Calculations with PBEsol in VASP 6.6.1 yielded the effective hole mass and maximum atomic spin moment of 10 crystals of space group R3, which are listed below.

```
crystal     hole mass (mₑ)  max. spin moment of an atom (μB)
BaHfFe2O6            2.298                              3.66
BaTiFe2O6            1.647                              3.62
Ni3SO6               2.363                              1.39
LiMn2FeO6            2.265                              3.62
BaZrFe2O6            2.766                              3.65
LaSc2FeO6            3.457                              3.96
TiMnAl2O6            3.405                              4.33
Ni3WO6               1.977                              1.42
MnIn2CdCl6           1.455                              4.39
BaFe2SnO6            1.771                              3.67
```

Among the crystals considered, MnIn2CdCl6 has the largest maximum atomic spin moment (4.39 μB) and Ni3SO6 the smallest (1.39 μB). A comparison of the maximum atomic spin moment with the effective hole mass reveals no clear trend for the crystals listed. The maximum atomic spin moment increases with each step down the group, as seen in the series BaTiFe2O6 3.62 μB, BaZrFe2O6 3.65 μB, BaHfFe2O6 3.66 μB. A similar maximum atomic spin moment does not imply a similar effective hole mass, as TiMnAl2O6 (4.33 μB, 3.405 mₑ) and MnIn2CdCl6 (4.39 μB, 1.455 mₑ) show. For the 3 crystals that contain manganese, the mean maximum atomic spin moment amounts to 4.11 μB. The remaining crystals average 3.05 μB. Whether each of these crystals can actually be prepared lies outside the scope of such calculations, and several of them are known only as hypothetical structures.